The table lists mean nearest-neighbour distance and band gap for 8 crystals of space group Cm that contain phosphorus, all calculated with r2SCAN in GPAW.

| crystal | mean nearest-neighbour distance (Å) | band gap (eV) |
|---|---|---|
| Ga8As7P | 2.44 | 1.10 |
| Na4Mg4SbP3 | 2.68 | 0.66 |
| In4As3P | 2.60 | 0.30 |
| In3SbAsP | 2.62 | 0.00 |
| TaNbP2 | 2.53 | 0.00 |
| BaNaP6 | 2.42 | 0.00 |
| TaNbAsP | 2.56 | 0.00 |
| TaNb2AsP2 | 2.55 | 0.00 |

The mean nearest-neighbour distance is largest for Na4Mg4SbP3 (2.68 Å) and smallest for BaNaP6 (2.42 Å). The mean nearest-neighbour distance does not follow the band gap in any clear way across these crystals.